Table of mean nearest-neighbour distance, band gap and work function for films with (110) faces

The table lists the mean nearest-neighbour distance, band gap and work function of 20 films with (110) faces, calculated with RPBE in SIESTA.

```
crystal	crystal structure	film	mean nearest-neighbour distance (Å)	band gap (eV)	work function (eV)
Ti3S2O4(110)	–	8 Å, S at the surface	1.98	0.0	4.8
BSb(110)	zinc blende	5.5 Å	2.29	0.0	4.9
Al3Fe2Ni5(110)	–	10 Å, Fe at the surface	2.46	0.0	4.2
AlNi(110)	–	10 Å, Al at the surface	2.47	0.0	4.5
Al3In2Ni5(110)	–	10 Å, In at the surface	2.48	0.0	3.6
Al3Ni5Sn2(110)	–	10 Å, Sn at the surface	2.48	0.0	3.8
Li5Ga6Ru5Si4(110)	–	11 Å, Si at the surface	2.55	0.0	3.9
Zn2NiPt(110)	–	9 Å, Ni at the surface	2.56	0.0	4.2
WMoSi4(110)	C2/m	8.9 Å	2.57	0.0	4.8
LiGa2Ru(110)	–	11 Å, Ga at the surface	2.60	0.0	3.9
Li5Ga6Ru5Ge4(110)	–	11 Å, Ge at the surface	2.60	0.0	4.0
Li5Ga6In4Ru5(110)	–	11 Å, In at the surface	2.62	0.0	3.7
CrAu4(110)	I4/m	13.8 Å	2.88	0.0	4.4
AgAu(110)	P4/mmm	10.3 Å	2.94	0.0	4.2
CaLaMg2Ag4(110)	–	10 Å, Ca at the surface	2.97	0.0	2.2
LaMgAg2(110)	–	10 Å, La at the surface	2.99	0.0	2.1
LaMg2Ag4Pb(110)	–	10 Å, Pb at the surface	3.03	0.0	3.4
LaYMg2Ag4(110)	–	10 Å, Y at the surface	3.06	0.0	3.1
KNaAu2(110)	P4/mmm	8.0 Å	3.18	0.0	2.9
SrHg(110)	CsCl type	14.2 Å	3.36	0.0	1.0
```

Of the crystals listed, SrHg(110) has the largest mean nearest-neighbour distance (3.36 Å) and Ti3S2O4(110) the smallest (1.98 Å). The work function and the mean nearest-neighbour distance tend to run in opposite directions: a larger work function usually comes with a smaller mean nearest-neighbour distance. CrAu4(110) does not follow this tendency: its work function is larger than that of Al3In2Ni5(110) (4.4 eV compared with 3.6 eV), yet its mean nearest-neighbour distance is larger (2.88 Å compared with 2.48 Å).